**Results for films with (0001) faces: density of states near the Fermi level and work function**

This memo covers 20 films with (0001) faces. For each one the table gives density of states near the Fermi level and work function, as calculated with PBEsol in Quantum ESPRESSO 7.5.

<table>
<tr><th>crystal</th><th>crystal structure</th><th>film</th><th>DOS within 0.2 eV of the Fermi level (states/eV per atom)</th><th>work function (eV)</th></tr>
<tr><td>Sn(0001)</td><td>P6_3/mmc</td><td>15.1 Å, H-capped</td><td>0.028</td><td>4.407</td></tr>
<tr><td>Al3Ni2(0001)</td><td>P-3m1</td><td>9.7 Å</td><td>0.252</td><td>4.085</td></tr>
<tr><td>Cu(0001)</td><td>hcp</td><td>12.3 Å</td><td>0.346</td><td>4.980</td></tr>
<tr><td>Cu6SnSb(0001)</td><td>–</td><td>8 Å, Sb at the surface</td><td>0.382</td><td>4.463</td></tr>
<tr><td>Mg(0001)</td><td>R-3m</td><td>20.8 Å</td><td>0.424</td><td>3.721</td></tr>
<tr><td>Mo3Sn(0001)</td><td>P6_3/mmc</td><td>7.0 Å</td><td>0.630</td><td>4.595</td></tr>
<tr><td>Nb3Te4(0001)</td><td>P6_3/m</td><td>7.2 Å</td><td>0.655</td><td>4.406</td></tr>
<tr><td>TaSi2(0001)</td><td>P6_422</td><td>6.6 Å</td><td>0.821</td><td>4.264</td></tr>
<tr><td>IrRu(0001)</td><td>–</td><td>8 Å, Ir at the surface</td><td>0.898</td><td>5.574</td></tr>
<tr><td>Ru(0001)</td><td>hcp</td><td>17.0 Å</td><td>0.966</td><td>5.131</td></tr>
<tr><td>Ti(0001)</td><td>P6/mmm</td><td>12.1 Å</td><td>0.970</td><td>3.395</td></tr>
<tr><td>Hf(0001)</td><td>hcp</td><td>15.0 Å</td><td>1.074</td><td>4.424</td></tr>
<tr><td>Ni3S2(0001)</td><td>R32</td><td>7.0 Å</td><td>1.081</td><td>5.343</td></tr>
<tr><td>IrRu2(0001)</td><td>–</td><td>13 Å, Ru at the surface</td><td>1.167</td><td>5.310</td></tr>
<tr><td>Ti2O3(0001)</td><td>R-3c</td><td>6.9 Å</td><td>1.207</td><td>3.148</td></tr>
<tr><td>CoIr2(0001)</td><td>CdI2 type</td><td>12.7 Å</td><td>1.284</td><td>5.521</td></tr>
<tr><td>La(0001)</td><td>P6_3/mmc</td><td>20.6 Å</td><td>1.421</td><td>3.308</td></tr>
<tr><td>Ti3Sn(0001)</td><td>P6_3/mmc</td><td>9.4 Å</td><td>1.481</td><td>4.392</td></tr>
<tr><td>Ti3In(0001)</td><td>P6_3/mmc</td><td>7.1 Å</td><td>2.192</td><td>4.266</td></tr>
<tr><td>Sc(0001)</td><td>hcp</td><td>15.3 Å</td><td>2.400</td><td>3.552</td></tr>
</table>

We could not find any clear link between work function and density of states near the Fermi level in these results.